### Results for crystals of two elements: minimum direct gaps

My calculations with mTASK in VASP gave the minimum direct gaps of the 7 crystals of two elements shown in the table. The crystal structures used here had already been relaxed with r2SCAN. Unlike the other columns, the mean atomic mass comes from the formula and not from the calculations.

| crystal | minimum direct gap (eV) | mean atomic mass (u) |
|---|---|---|
| GaSb (R-3m) | 0.570 | 95.7 |
| CaTe (NiAs type) | 3.543 | 83.8 |
| HfO2 (P2_1/c) | 5.777 | 70.2 |
| SnO2 (Pbca) | 3.044 | 50.2 |
| CaF2 (Pnnm) | 11.757 | 26.0 |
| AlN (P4_2/mnm) | 5.812 | 20.5 |
| MgO (rock salt) | 7.670 | 20.2 |

I found the largest minimum direct gap for CaF2, at 11.757 eV, while the smallest belongs to GaSb, at 0.570 eV. The mean atomic mass and the minimum direct gap mostly move in opposite directions: when the mean atomic mass is higher, the minimum direct gap is usually smaller. I noticed at least one case that does not fit. With 83.8 u, the mean atomic mass of CaTe is higher than the 50.2 u of SnO2, but the minimum direct gap of CaTe is larger, at 3.543 eV against 3.044 eV.